### Computed values of volume per atom and density, elemental crystals

For 9 elemental crystals, we calculated the volume per atom and density with BLYP, using Quantum ESPRESSO. The results are collected in the following table.

```json
[
  {"crystal": "Si", "structure": "diamond", "volume per atom (Å³)": 21.28, "density (g/cm³)": 2.19},
  {"crystal": "C", "structure": "diamond", "volume per atom (Å³)": 5.84, "density (g/cm³)": 3.42},
  {"crystal": "Ru", "structure": "bcc", "volume per atom (Å³)": 14.93, "density (g/cm³)": 11.24},
  {"crystal": "Ru", "structure": "fcc", "volume per atom (Å³)": 14.47, "density (g/cm³)": 11.60},
  {"crystal": "Co", "structure": "bcc", "volume per atom (Å³)": 11.59, "density (g/cm³)": 8.44},
  {"crystal": "Ir", "structure": "fcc", "volume per atom (Å³)": 15.22, "density (g/cm³)": 20.97},
  {"crystal": "Mn", "structure": "bcc", "volume per atom (Å³)": 11.38, "density (g/cm³)": 8.02},
  {"crystal": "Li", "structure": "bcc", "volume per atom (Å³)": 20.13, "density (g/cm³)": 0.57},
  {"crystal": "Fe", "structure": "bcc", "volume per atom (Å³)": 12.02, "density (g/cm³)": 7.72}
]
```

Of all crystals here, C comes out with the smallest volume per atom, 5.84 Å³. At the other end is Si, with 21.28 Å³. There is no clear connection between the volume per atom and the density of these crystals. To get the density, divide the mean atomic mass (in u) by the volume per atom (in Å³) and multiply by 1.6605. The result is in g/cm³. BLYP usually gives volumes slightly larger than measured, and so densities slightly too low.